# Screening of point defects in crystals that contain tellurium by density of states near the Fermi level and defect formation energy

Here are 16 point defects in crystals that contain tellurium with their density of states near the Fermi level and defect formation energy. Every value was computed with r2SCAN, and the runs were done in VASP 6.6.1.

```
crystal     crystal structure                                                       defect  DOS within 0.4 eV of the Fermi level (states/eV per atom)  defect formation energy (eV)
La4InTe3               I4/mmm                   Te vacancy (site 1 of 2), cell of 31 atoms                                                       0.53                           4.7
ReMoTe2S2                Imm2          S vacancy (next to 2 Mo and 1 Re), cell of 23 atoms                                                       0.40                           3.9
Re3MoTe4S4                R3m                            Re interstitial, cell of 49 atoms                                                       0.19                           3.6
Nb3Te4                 P6_3/m                          Te-on-Nb antisite, cell of 28 atoms                                                       0.37                           3.6
RhTe2                    Pa-3                          Rh-on-Te antisite, cell of 24 atoms                                                       0.63                           3.2
Y8SbAs3Te4               R-3m          Y vacancy (next to 3 As and 3 Te), cell of 31 atoms                                                       0.31                           2.3
AlCd2AgTe4               Pmm2                            Al interstitial, cell of 33 atoms                                                       0.11                           1.9
Sn4TeSe2S5                 Cm                    S vacancy (site 4 of 4), cell of 23 atoms                                                       0.10                           1.6
PdTe                NiAs type                          Te-on-Pd antisite, cell of 32 atoms                                                       0.51                           1.5
Re3SnTe4S4                R3m  Sn-on-Te antisite (next to 2 Re and 1 Sn), cell of 24 atoms                                                       0.40                           0.9
GeSb2Te4                 R-3m         Te vacancy (next to 3 Ge and 3 Te), cell of 27 atoms                                                       0.46                           0.6
GaInTe2                P4/mmm                                 Ga vacancy, cell of 31 atoms                                                       0.38                           0.3
Ag2Te                  P2_1/c                   Ag vacancy (8-fold site), cell of 23 atoms                                                       0.30                           0.3
ScInTe2                   R3m                                 In vacancy, cell of 27 atoms                                                       0.15                           0.2
SnTe2                   Fd-3m                                 Te vacancy, cell of 23 atoms                                                       0.37                          -0.1
Ag3BiTe4                 C2/m            Bi-on-Ag antisite (site 2 of 2), cell of 24 atoms                                                       0.38                          -0.4
```

Sorting by defect formation energy leaves the density of states near the Fermi level without a clear pattern. At the top of the range, the defect formation energy of the Te vacancy in La4InTe3 is highest, at 4.7 eV. At the bottom sits the Bi-on-Ag antisite in Ag3BiTe4, with -0.4 eV.